This table gives the Young's modulus and band gap of 18 crystals of four elements. The figures were calculated, using HSE06 within the unnamed code.

| crystal | structure | Young's modulus (GPa) | band gap (eV) |
|---|---|---|---|
| Al4Co2CuRu | I4/mmm | 297.6 | 0.0 |
| Ca2AlRuO6 | Fm-3m | 281.2 | 1.8 |
| Zn2CdCo6Si3 | Cmmm | 257.4 | 0.0 |
| AlNiCuIr | Pmmm | 236.8 | 0.0 |
| Zr3TiNi4Ge4 | P-43m | 228.3 | 0.8 |
| ZnCdSn2O6 | R3 | 216.9 | 2.8 |
| Ti2NiPtGe2 | P-4m2 | 209.9 | 0.6 |
| Ti4NiPt3Ge4 | P-43m | 200.0 | 1.1 |
| Ag2AsPN4 | I-4 | 189.5 | 2.7 |
| AlGaCu2O4 | R-3m | 189.3 | 2.9 |
| TaNbAl10Pt4 | Cmmm | 179.6 | 0.0 |
| InNiCuPd | Pmmm | 154.7 | 0.0 |
| NiCuPdSn | Pmmm | 149.1 | 0.0 |
| NiCuPdSb | Pmmm | 115.0 | 0.0 |
| Al3CuP2S2 | P-4m2 | 108.5 | 2.3 |
| Al3CuP2Se2 | P-4m2 | 98.7 | 1.9 |
| ZnSiSbAs | I2_12_12_1 | 98.6 | 1.1 |
| BaSrLi2Bi2 | P-3m1 | 57.0 | 1.0 |

We find no clear pattern linking the band gap to the Young's modulus in this set. The Young's modulus ranges from 57.0 GPa for BaSrLi2Bi2 up to 297.6 GPa for Al4Co2CuRu.